**Computed mean nearest-neighbour distance, formation energy and product of resistivity and mean free path for crystals that contain nickel**

The table below lists the mean nearest-neighbour distance, formation energy and product of resistivity and mean free path of 14 crystals that contain nickel, all calculated with PBE in VASP.

```
crystal	mean nearest-neighbour distance (Å)	formation energy (eV/atom)	resistivity × mean free path (×10⁻¹⁶ Ω m²)
LaNi2P2 (I4/mmm)	2.4696	-1.013	15.6
Al3Ni2Rh (P-3m1)	2.5296	-0.766	8.2
NiPdGe (P4/nmm)	2.4192	-0.454	28.4
TaAlCoNi (P4mm)	2.5200	-0.420	9.1
NiP2 (Pnnm)	2.2190	-0.394	25.6
AlNiRh (P3m1)	2.4877	-0.370	9.2
NiAs2 (Pnnm)	2.3659	-0.256	13.8
Al3Ni (I4/mmm)	2.7134	-0.223	7.4
Al2CoNi (R3m)	2.4654	-0.095	9.1
Mn2CoNi (P4/mmm)	2.4984	-0.043	10.5
NiCu (P4/nmm)	2.4907	0.017	7.4
Ni3Pd (Pmmm)	2.4949	0.034	5.5
NiCu2Ag (P4mm)	2.5450	0.109	9.1
NiPtRu2 (P-6m2)	2.5948	0.154	6.8
```

As a rule, though not a strict one, the product of resistivity and mean free path decreases as the mean nearest-neighbour distance increases. The trend does not hold for NiCu2Ag and Ni3Pd. Although the mean nearest-neighbour distance of NiCu2Ag is larger (2.5450 Å versus 2.4949 Å), its product of resistivity and mean free path (9.1 ×10⁻¹⁶ Ω m²) is larger than that of Ni3Pd (5.5 ×10⁻¹⁶ Ω m²). NiPdGe has the largest product of resistivity and mean free path in the table, at 28.4 ×10⁻¹⁶ Ω m², and Ni3Pd has the smallest product of resistivity and mean free path, at 5.5 ×10⁻¹⁶ Ω m².